Computed densities of states near the Fermi level of crystals of three elements

Here 12 crystals of three elements are listed with densities of states near the Fermi level. These values were calculated in VASP with SCAN. These calculations start from structures relaxed with rev-vdW-DF2. The column of mean atomic mass needs no calculation. The formula fixes it.

| crystal | structure | mean atomic mass (u) | DOS within 0.2 eV of the Fermi level (states/eV per atom) |
|---|---|---|---|
| AlBP2 | Pmma | 25 | 0.02 |
| Hg2Sb2O5 | P-3m1 | 81 | 0.17 |
| Si5GeC4 | P3m1 | 26 | 0.18 |
| BSbP2 | P-3m1 | 49 | 0.25 |
| TiSnSe4 | P2/m | 80 | 0.26 |
| CuSnO2 | P4/nmm | 54 | 0.34 |
| Mo3Se2S4 | P3m1 | 64 | 0.36 |
| Ga2Te2Se | R-3m | 95 | 0.44 |
| CrSeS | P3m1 | 54 | 0.46 |
| NbWTe4 | Cm | 131 | 0.49 |
| TiPtTe4 | P2/m | 126 | 0.49 |
| TiMoTe4 | P2/m | 109 | 0.66 |

Of the crystals in the table, TiMoTe4 has the highest density of states near the Fermi level, at 0.66 states/eV per atom. The lowest density of states near the Fermi level belongs to AlBP2, at 0.02 states/eV per atom. A higher mean atomic mass mostly goes with a higher density of states near the Fermi level. This is a tendency, not a strict rule. Compare Hg2Sb2O5 with CuSnO2. The mean atomic mass of Hg2Sb2O5 is higher: 81 u against 54 u. The density of states near the Fermi level of Hg2Sb2O5 is lower: 0.17 states/eV per atom against 0.34 states/eV per atom. Another departure from the tendency involves TiSnSe4 and CrSeS. Of the two, TiSnSe4 has the higher mean atomic mass (80 u versus 54 u). Its density of states near the Fermi level is lower, however, with 0.26 states/eV per atom versus 0.46 states/eV per atom for CrSeS.